Computed with PBE (VASP): volume per atom and maximum atomic spin moment for 11 crystals of space group I4/mmm. Mean atomic mass comes straight from the formula, not from the calculations.

| crystal | volume per atom (Å³) | mean atomic mass (u) | max. spin moment of an atom (μB) |
|---|---|---|---|
| ZrAl4Ga4Co4 | 13.91 | 55 | 0.0 |
| Hf4Ni4Ge7 | 15.36 | 97 | 0.0 |
| ScCoNiSi3 | 14.27 | 41 | 0.0 |
| Sc2Hf2Co4Ge7 | 15.20 | 79 | 0.0 |
| Ce2TeO2 | 21.08 | 88 | 0.9 |
| ScMn4Al8 | 14.64 | 37 | 1.6 |
| Ti6Ga16Fe7 | 14.69 | 62 | 1.7 |
| Co | 11.04 | 59 | 1.8 |
| Ga2FeNi5N2 | 10.89 | 52 | 2.0 |
| Zr6Mn7Ga8Sn8 | 18.84 | 84 | 3.0 |
| EuIr2Ge2 | 18.65 | 136 | 6.5 |

The volume per atom ranges from 10.89 Å³ for Ga2FeNi5N2 to 21.08 Å³ for Ce2TeO2. Crystals with a larger volume per atom mostly have a higher mean atomic mass too. ScMn4Al8 breaks the pattern relative to Co, with a larger volume per atom (14.64 Å³ vs 11.04 Å³) but a lower mean atomic mass (37 u vs 59 u).

With PBE, volumes tend to come out a bit too large, which makes densities a bit too low. Keep in mind that this type of calculation doesn't establish that every crystal listed can be made. Some are hypothetical.